Table of shear modulus and longitudinal speed of sound for crystals that contain niobium

This page collects calculated shear modulus and longitudinal speed of sound for 13 crystals that contain niobium. The calculations used PET-OMat-S in UPET.

| crystal | shear modulus (GPa) | longitudinal speed of sound (km/s) |
|---|---|---|
| TiTaNb2C2 (P3m1) | 79.6 | 5.87 |
| Ta2Nb2WP5 (R-3m) | 56.6 | 5.13 |
| NbCr4C5 (R-3m) | 139.7 | 8.02 |
| TiNb2CN2 (P-3m1) | 136.7 | 7.98 |
| NbTe4 (P4/mcc) | 12.6 | 2.55 |
| NbW2CN2 (Cm) | 133.5 | 6.34 |
| ZrNbAg2 (Amm2) | 35.8 | 4.35 |
| NbCrN2 (Imma) | 90.8 | 7.30 |
| NbAl2Co (P4/mmm) | 72.8 | 6.57 |
| NbVCN (Pmm2) | 184.9 | 8.93 |
| TiNb2Mo3 (P4/mmm) | 25.0 | 5.07 |
| Nb3V3CoRh (R3) | 82.2 | 6.13 |
| NbV3W2C3 (R3) | 117.7 | 6.38 |

- The highest longitudinal speed of sound in the table belongs to NbVCN, at 8.93 km/s. The lowest belongs to NbTe4, at 2.55 km/s.
- Where the longitudinal speed of sound is higher, the shear modulus is usually higher too.
- The tendency does not hold for NbCrN2 compared with NbW2CN2. NbCrN2 has the higher longitudinal speed of sound, 7.30 km/s against 6.34 km/s. Its shear modulus of 90.8 GPa is still lower than the 133.5 GPa of NbW2CN2.
- The tendency also fails for NbAl2Co and Nb3V3CoRh. NbAl2Co has a higher longitudinal speed of sound than Nb3V3CoRh (6.57 km/s vs. 6.13 km/s). Its shear modulus, however, is lower than that of Nb3V3CoRh (72.8 GPa vs. 82.2 GPa).
- The mean longitudinal speed of sound is 7.64 km/s for the 4 crystals that contain nitrogen. It is 5.56 km/s for all other entries.